Each of the 12 crystals that contain yttrium in the table has its density, bulk modulus and shear modulus from a calculation with MACE-MPA-0, run in MACE.

| crystal | density (g/cm³) | bulk modulus (GPa) | shear modulus (GPa) |
|---|---|---|---|
| RbYTeO (Pmm2) | 3.86 | 25.72 | 4.38 |
| Ba2YCu5S6 (C2/m) | 5.00 | 50.83 | 28.88 |
| Y4BiSb3 (Pm-3m) | 6.32 | 56.58 | 34.14 |
| YZn (CsCl type) | 5.60 | 56.84 | 31.19 |
| LaYBe3As4 (P-6m2) | 4.38 | 59.55 | 32.76 |
| YNbSi4 (I4/mmm) | 4.32 | 89.98 | 60.13 |
| Y2AgAuO4 (P-6m2) | 6.61 | 105.14 | 30.45 |
| KYSn2O6 (Fm-3m) | 5.69 | 149.53 | 87.62 |
| YScV2O6 (P-3m1) | 4.45 | 160.49 | 58.33 |
| Y3Sc2InN6 (C2/m) | 5.73 | 168.68 | 116.19 |
| SrYCo4C4 (F222) | 6.61 | 182.85 | 60.73 |
| LuYB8 (Pmc2_1) | 5.85 | 189.56 | 122.82 |

Of all entries, LuYB8 shows the highest bulk modulus and RbYTeO the lowest bulk modulus. As a rule, though not without exceptions, a higher shear modulus goes with a higher bulk modulus in this table. The tendency does not hold for Y4BiSb3 and Y2AgAuO4. The shear modulus of Y4BiSb3 is higher (34.14 GPa against 30.45 GPa), but its bulk modulus is lower (56.58 GPa against 105.14 GPa). For YNbSi4 and SrYCo4C4, the shear moduli almost match at 60.13 GPa and 60.73 GPa, yet the bulk moduli are clearly apart, 89.98 GPa against 182.85 GPa.